This page collects electronic permittivity, birefringence and band gap for 6 crystals that contain aluminium. All values come from EV93 calculations in VASP. We relax the crystal structures with r2SCAN before these calculations.

\begin{tabular}{lrrr}
\hline
crystal & electronic relative permittivity & birefringence, extraordinary less ordinary index & band gap (eV) \\
\hline
AlAgO2 (P3m1) & 5.2 & 0.1591 & 1.51 \\
MgAl2O4 (R3m) & 3.0 & -0.0087 & 5.11 \\
MgAl2Se4 (I-42m) & 5.0 & -0.0910 & 2.70 \\
Al2CuAgO4 (P-6m2) & 5.5 & -0.1888 & 1.13 \\
LiAlS2 (I-42d) & 4.0 & 0.0333 & 4.28 \\
AlAgS2 (P3m1) & 7.0 & 0.1793 & 2.25 \\
\hline
\end{tabular}

As a rule, where the electronic permittivity is higher, the band gap is smaller. Compare AlAgS2 with AlAgO2: AlAgS2 has the higher electronic permittivity, 7.0 against 5.2, while its band gap of 2.25 eV is larger than the 1.51 eV of AlAgO2. Of all crystals in the table, MgAl2O4 has the largest band gap (5.11 eV) and Al2CuAgO4 the smallest (1.13 eV). A mean band gap of 1.63 eV holds for the 3 crystals that contain silver, against 4.03 eV for the remaining ones.